Calculations with Quantum ESPRESSO at the PBE level yielded the densities of states near the Fermi level reported below for 11 crystals of two elements. Prior to these calculations, all structures were relaxed with r2SCAN. The mean atomic mass is not a calculated result but follows directly from the chemical formula.

```
crystal  structure  DOS within 0.2 eV of the Fermi level (states/eV per atom)  mean atomic mass (u)
Nb3Sn        Pm-3n                                                        1.5                    99
AlMo          P3m1                                                        0.9                    61
RhRu5         C2/m                                                        1.1                   101
LaGe          Pnma                                                        0.9                   106
Hf2N        rutile                                                        0.4                   124
La3Si2      P4/mbm                                                        1.1                    95
TaAl          P3m1                                                        0.7                   104
NbAg        P4/nmm                                                        0.8                   100
ScN      rock salt                                                        0.0                    29
Cd7Ge       P4/mmm                                                        0.4                   107
NbGe2       P6_222                                                        0.4                    79
```

The highest density of states near the Fermi level in the table is found for Nb3Sn, at 1.5 states/eV per atom, and the lowest for ScN, at 0.0 states/eV per atom. The mean atomic mass does not follow the density of states near the Fermi level in any evident way across this set.